Here is what I got for 8 crystals that contain strontium. The table lists their band gap, effective electron mass and formation energy, all calculated with r2SCAN in VASP.

| crystal | band gap (eV) | electron mass (mₑ) | formation energy (eV/atom) |
|---|---|---|---|
| BaSrHf2O6 (Imm2) | 4.4 | 0.586 | -3.740 |
| Sr2ZrHfO6 (C2/m) | 4.3 | 0.618 | -3.694 |
| Sr3Ta2O8 (R-3m) | 4.9 | 0.436 | -3.240 |
| Sr2HfSnO6 (C2/m) | 4.9 | 0.399 | -3.143 |
| SrBeO2 (Cmcm) | 4.1 | 0.531 | -2.943 |
| SrTi2PbO6 (P-6m2) | 2.1 | 0.917 | -2.756 |
| SrPbO3 (P6_3mc) | 1.8 | 0.409 | -1.679 |
| SrGa2Te4 (Cccm) | 0.8 | 0.250 | -0.891 |

As a rough trend, the entries with a higher formation energy have a smaller band gap. It doesn't hold for every pair. For Sr2HfSnO6 I get a formation energy of -3.143 eV/atom and a band gap of 4.9 eV, for Sr2ZrHfO6 a formation energy of -3.694 eV/atom and a band gap of 4.3 eV, so Sr2HfSnO6 has the higher formation energy but its band gap is larger. Taking only the 3 crystals that contain hafnium, the average band gap is 4.5 eV. The remaining crystals average 2.7 eV.